Films that contain tellurium: work function, mean nearest-neighbour distance and surface energy

We calculated the work function, mean nearest-neighbour distance and surface energy of 8 films that contain tellurium. The method was PBEsol, and the program was the unnamed code.

| crystal | crystal structure | film | work function (eV) | mean nearest-neighbour distance (Å) | surface energy (J/m²) |
|---|---|---|---|---|---|
| La2BiTe(110) | I4_1/amd | 9.2 Å | 3.223 | 3.173 | 0.891 |
| La2SbTe3(100) | P4/nmm | 11.1 Å | 4.518 | 3.143 | 0.821 |
| Y5AuTe4(001) | I4/m | 9.1 Å | 3.214 | 2.916 | 0.604 |
| CoTe2(010) | Pnnm | 18.6 Å | 4.734 | 2.492 | 0.472 |
| ZrInAgTe3(010) | P2_1/m | 10.2 Å | 4.705 | 2.815 | 0.455 |
| Cu3SbTe4(100) | I-42m | 6.0 Å | 4.938 | 2.575 | 0.449 |
| PtSnTe4(110) | Imma | 8.5 Å | 4.798 | 2.693 | 0.317 |
| Ag4Te3(10-11) | R-3m | 7.2 Å | 5.064 | 2.671 | 0.248 |

There is an inverse tendency between surface energy and work function. Crystals with a higher surface energy mostly show a smaller work function. Compare La2BiTe(110) with Y5AuTe4(001). The surface energy is 0.891 J/m² for La2BiTe(110) and 0.604 J/m² for Y5AuTe4(001). The work function, however, is 3.223 eV for La2BiTe(110) and 3.214 eV for Y5AuTe4(001), so that of La2BiTe(110) is larger. The work function of Ag4Te3(10-11) is the largest in this set, at 5.064 eV. At the other end, Y5AuTe4(001) has a work function of 3.214 eV.